This page collects calculated values of mean nearest-neighbour distance, effective hole mass and effective electron mass for 9 crystals that contain aluminium. All calculations were carried out in VASP 6.6.1 with PBEsol.

<table>
<tr><th>crystal</th><th>structure</th><th>mean nearest-neighbour distance (Å)</th><th>hole mass (mₑ)</th><th>electron mass (mₑ)</th></tr>
<tr><td>AlGa6As7</td><td>R3m</td><td>2.4516</td><td>0.1</td><td>0.034</td></tr>
<tr><td>AlIn3SbP3</td><td>Pmm2</td><td>2.4921</td><td>0.1</td><td>0.052</td></tr>
<tr><td>AlIn4AsP4</td><td>Cm</td><td>2.4841</td><td>0.1</td><td>0.064</td></tr>
<tr><td>Al2Ga5InSb2P6</td><td>Fmm2</td><td>2.4198</td><td>0.2</td><td>0.113</td></tr>
<tr><td>Al2Ga2SbAsP2</td><td>P-4</td><td>2.4126</td><td>0.2</td><td>0.151</td></tr>
<tr><td>ScAl3In4N8</td><td>Pm</td><td>1.9870</td><td>0.6</td><td>0.180</td></tr>
<tr><td>Al2Ga5InN8</td><td>I-4m2</td><td>1.9256</td><td>0.4</td><td>0.184</td></tr>
<tr><td>YAlGa2N4</td><td>P-42m</td><td>1.9731</td><td>1.2</td><td>0.210</td></tr>
<tr><td>AlB3N4</td><td>Cm</td><td>1.5974</td><td>0.9</td><td>0.470</td></tr>
</table>

The largest mean nearest-neighbour distance in the table belongs to AlIn3SbP3 (2.4921 Å), and the smallest to AlB3N4 (1.5974 Å). A larger effective electron mass usually goes with a smaller mean nearest-neighbour distance in this table. The trend does not hold for AlIn3SbP3 and AlGa6As7. Although the effective electron mass of AlIn3SbP3 is larger (0.052 mₑ compared with 0.034 mₑ), its mean nearest-neighbour distance of 2.4921 Å is larger than the 2.4516 Å of AlGa6As7.